**Density of states near the Fermi level and formation energy in crystals that contain lanthanum**

The table lists the density of states near the Fermi level and formation energy of 15 crystals that contain lanthanum, calculated with PBEsol in Quantum ESPRESSO 7.5.

```
crystal             DOS within 0.2 eV of the Fermi level (states/eV per atom)  formation energy (eV/atom)
BaLaAg4 (F-43m)                                                           0.8                      -0.126
LaCoPb2 (Cmcm)                                                            0.7                      -0.213
LaZn2 (Imma)                                                              0.8                      -0.349
La2Y2Si3 (P-6m2)                                                          1.0                      -0.359
LaGaCd (P-6m2)                                                            0.8                      -0.492
LaCoSi (P4/nmm)                                                           0.5                      -0.706
La2ZnNiSb4 (P-4m2)                                                        0.3                      -0.746
CaLaPd4As4 (C2/m)                                                         0.4                      -0.835
La2VCoSe6 (P4/mmm)                                                        0.8                      -0.977
La2AlFeSe6 (Fm-3m)                                                        0.6                      -0.981
La2TiAlSe6 (Fm-3m)                                                        0.6                      -1.212
CsLaZr2Se6 (P-6m2)                                                        0.3                      -1.336
NaLaTi2S6 (P4/mmm)                                                        0.2                      -1.431
LaSe (rock salt)                                                          0.6                      -2.022
NaLaTa2O6 (P4/mmm)                                                        0.3                      -2.830
```

Crystals with a higher formation energy tend to have a higher density of states near the Fermi level. La2ZnNiSb4 and LaSe run counter to this trend. The formation energy is -0.746 eV/atom for La2ZnNiSb4 and -2.022 eV/atom for LaSe, whereas the density of states near the Fermi level is 0.3 states/eV per atom and 0.6 states/eV per atom, so that the density of states near the Fermi level of La2ZnNiSb4 is lower despite its higher formation energy.